Listed here are 15 films that contain selenium with their ionisation energy, minimum direct gap and electron affinity, as calculated with PBE0@PBE in GPAW. The structures used here had been relaxed beforehand with PBEsol, not with the method of the calculations themselves.

| crystal | crystal structure | film | ionisation energy (eV) | minimum direct gap (eV) | electron affinity (eV) |
|---|---|---|---|---|---|
| Pb3SeS2(110) | I4/mmm | 9.0 Å | 5.017 | 2.0 | 3.0 |
| Pb3Te2Se(110) | I4/mmm | 12.7 Å | 5.062 | 2.0 | 3.1 |
| SnPbSeS(11-20) | R3m | 4.2 Å | 5.447 | 2.7 | 2.9 |
| BaSeS3(001) | P2_1/m | 13.6 Å | 5.905 | 2.7 | 3.2 |
| ZnSe2(110) | Pa-3 | 8.8 Å | 6.159 | 2.6 | 3.6 |
| Ga2Se3(010) | Cc | 17.5 Å | 6.303 | 2.9 | 3.4 |
| Zn3TeSeS(11-20) | P3m1 | 8.1 Å | 6.455 | 3.5 | 2.9 |
| CdSe(110) | zinc blende | 12.9 Å | 6.614 | 2.6 | 4.0 |
| ZnSe(110) | zinc blende | 12.0 Å | 6.747 | 3.5 | 3.3 |
| ZnCdSe2(010) | Cm | 4.1 Å | 6.982 | 4.0 | 3.0 |
| MgCdSe2(110) | I-42d | 4.2 Å | 7.070 | 4.0 | 3.0 |
| GaAgSe2(110) | I-42d | 4.2 Å | 7.079 | 4.1 | 3.2 |
| MgZnSeS(11-20) | P3m1 | 6.0 Å | 7.173 | 4.5 | 2.7 |
| MgZn2SeS2(11-20) | P3m1 | 3.9 Å | 7.266 | 4.6 | 2.6 |
| Mg2Zn2SeS3(11-20) | P3m1 | 3.9 Å | 7.431 | 4.8 | 2.7 |

I compared the 4 crystals that contain magnesium with the remainder. Their mean minimum direct gap is 4.5 eV, that of the others 3.0 eV. A larger minimum direct gap mostly goes with a higher ionisation energy in this table. The ionisation energy of SnPbSeS(11-20) is lower than that of ZnSe2(110) (5.447 eV against 6.159 eV), even though SnPbSeS(11-20) has the larger minimum direct gap (2.7 eV against 2.6 eV).